Crystals that contain iodine compared by longitudinal speed of sound, Young's modulus, effective hole mass and Poisson's ratio

I calculated the longitudinal speed of sound, Young's modulus, effective hole mass and Poisson's ratio for 15 crystals that contain iodine with PBEsol, using VASP, and put the results in the table below.

```
crystal,structure,longitudinal speed of sound (km/s),Young's modulus (GPa),hole mass (mₑ),Poisson's ratio
Rb2IBrO6,R3m,3.12,38,1.3,0.223
K4H3I,Pm-3m,3.58,20,3.9,0.244
CsSr2AsI2,P-6m2,3.00,32,0.8,0.264
CsRbIBr,I4/mmm,2.36,19,1.1,0.278
Rb4I3Br,Pm-3m,2.31,14,1.1,0.292
CsK3I4,Pm-3m,2.36,14,1.0,0.295
CsRbAg4I6,Amm2,1.96,15,0.7,0.296
RbAg2I3,Cmcm,2.02,15,0.7,0.299
CsI,rock salt,2.03,12,1.1,0.307
RbPbI3,cubic perovskite,2.39,18,0.1,0.321
Ag2PbAsI,P3m1,2.74,37,0.2,0.348
Cu4I3Cl,P-43m,3.53,42,0.4,0.361
Na4SrSe2I2,P4/mmm,2.84,15,0.9,0.367
Cu4ICl3,P-43m,3.86,35,0.6,0.397
LiAg5I6,P31m,2.58,16,0.5,0.404
```

Of all the crystals listed, K4H3I has the largest effective hole mass and RbPbI3 the smallest effective hole mass: 3.9 mₑ and 0.1 mₑ, respectively. As a rule, a larger effective hole mass goes along with a lower Poisson's ratio in this table, though it doesn't hold for every pair. It doesn't hold for CsI and CsSr2AsI2. With 1.1 mₑ against 0.8 mₑ, CsI has the larger effective hole mass of the two, yet its Poisson's ratio (0.307) is higher than that of CsSr2AsI2 (0.264). Cu4ICl3 also goes against the trend when compared with RbPbI3. Its effective hole mass is larger at 0.6 mₑ against 0.1 mₑ, while its Poisson's ratio is higher at 0.397 against 0.321.